# A data brief on point defects in crystals that contain silicon: outward shift of the neighbours and maximum shift of a host atom

The outward shift of the neighbours and maximum shift of a host atom shown for the following 7 point defects in crystals that contain silicon were obtained by calculation, with PBEsol as the method and GPAW as the code.

| crystal | crystal structure | defect | mean outward shift of neighbours (Å) | max. shift of a host atom (Å) |
|---|---|---|---|---|
| Si3Ge7 | R3m | Ge vacancy (site 3 of 7), cell of 29 atoms | -0.380 | 0.465 |
| Si5Ge3 | P-43m | Si vacancy (next to 4 Si), cell of 31 atoms | -0.250 | 0.250 |
| Si4Ge | Imm2 | Si vacancy (site 2 of 5), cell of 29 atoms | -0.398 | 0.459 |
| SiGe7 | R3 | Ge vacancy (site 2 of 3), cell of 31 atoms | -0.488 | 1.181 |
| SiGe | P3m1 | Ge vacancy (site 1 of 6), cell of 35 atoms | -0.411 | 0.515 |
| SiGe2Sn | P3m1 | Ge-on-Si antisite (next to 1 Ge and 3 Sn), cell of 32 atoms | 0.033 | 0.043 |
| Si2GeC | P3m1 | C-on-Si antisite (3-fold site), cell of 36 atoms | -0.279 | 0.686 |

Of all entries, the Ge vacancy in SiGe7 shows the smallest outward shift of the neighbours, -0.488 Å, while the Ge-on-Si antisite in SiGe2Sn shows the largest, 0.033 Å. In most cases, a crystal whose outward shift of the neighbours is larger has a smaller maximum shift of a host atom. One exception is the C-on-Si antisite in Si2GeC. Its outward shift of the neighbours of -0.279 Å is larger than the -0.398 Å of the Si vacancy in Si4Ge, but its maximum shift of a host atom, 0.686 Å, is larger than that of the Si vacancy in Si4Ge, 0.459 Å.